The following 12 crystals of four elements were calculated with SevenNet-l3i5 in SevenNet 0.13.0, and the table gives their density and volume per atom.

| crystal | density (g/cm³) | volume per atom (Å³) |
|---|---|---|
| MgZn2CuO4 (P3m1) | 4.810 | 12.195 |
| KYNb2O6 (I-42m) | 5.229 | 13.015 |
| HfTi2V2N5 (Immm) | 7.508 | 9.868 |
| Hf3Nb4C3N4 (Cm) | 10.205 | 11.613 |
| Ti2Al8NiCu (P4/mmm) | 3.382 | 17.750 |
| AlB2SbP2 (P3m1) | 3.943 | 16.307 |
| NaAgBi2O6 (R3) | 7.053 | 15.182 |
| CsTeSeO6 (Imma) | 5.392 | 14.902 |
| Zr3Hf2TaN6 (P3m1) | 10.553 | 11.745 |
| CsZr2InO6 (P4/mmm) | 5.867 | 14.892 |
| Sr2NbPO6 (P4/mmm) | 5.223 | 12.563 |
| CsK3Ag4F12 (P422) | 4.376 | 17.260 |

At the upper end of the density range is Zr3Hf2TaN6 with 10.553 g/cm³. At the lower end is Ti2Al8NiCu with 3.382 g/cm³. Crystals with a higher density tend to have a smaller volume per atom, though not in every case. The tendency does not hold for NaAgBi2O6 compared with MgZn2CuO4. With a higher density (7.053 g/cm³, against 4.810 g/cm³ for MgZn2CuO4), NaAgBi2O6 has a larger volume per atom, 15.182 Å³ against 12.195 Å³. Despite its larger volume per atom, NaAgBi2O6 has the higher density. Its atoms are heavier on average (64 u against 35 u for MgZn2CuO4), and density is mean atomic mass divided by volume per atom. The 3 crystals that contain hafnium have a mean density of 9.422 g/cm³. For the others the mean is 5.031 g/cm³.